Each row gives mean nearest-neighbour distance and surface energy for one of 9 films with (001) faces that contain indium. The numbers were calculated with PBE, using GPAW 26.7.0.

| crystal | crystal structure | film | mean nearest-neighbour distance (Å) | surface energy (J/m²) |
|---|---|---|---|---|
| AlInO3(001) | C2/m | 11.7 Å | 1.852 | 1.37 |
| In2AsP(001) | P2_13 | 11.1 Å | 2.563 | 0.39 |
| InAs(001) | Pa-3 | 3.8 Å | 2.624 | 0.23 |
| InN(001) | rock salt | 11.8 Å | 2.331 | 0.76 |
| InTe(001) | rock salt | 9.4 Å | 3.111 | 0.19 |
| InP(001) | rock salt | 8.3 Å | 2.726 | 0.41 |
| YIn2N3(001) | Immm | 10.0 Å | 2.269 | 1.89 |
| GaInBi2(001) | P4_2/nmc | 9.9 Å | 3.016 | 0.19 |
| In(001) | fcc | 9.6 Å | 3.367 | 0.33 |

The largest mean nearest-neighbour distance in the table belongs to In(001), at 3.367 Å. The smallest belongs to AlInO3(001), at 1.852 Å. A larger mean nearest-neighbour distance mostly goes with a lower surface energy here. Compare In(001) (mean nearest-neighbour distance 3.367 Å, surface energy 0.33 J/m²) with GaInBi2(001) (mean nearest-neighbour distance 3.016 Å, surface energy 0.19 J/m²). Here the crystal with the larger mean nearest-neighbour distance has the higher surface energy.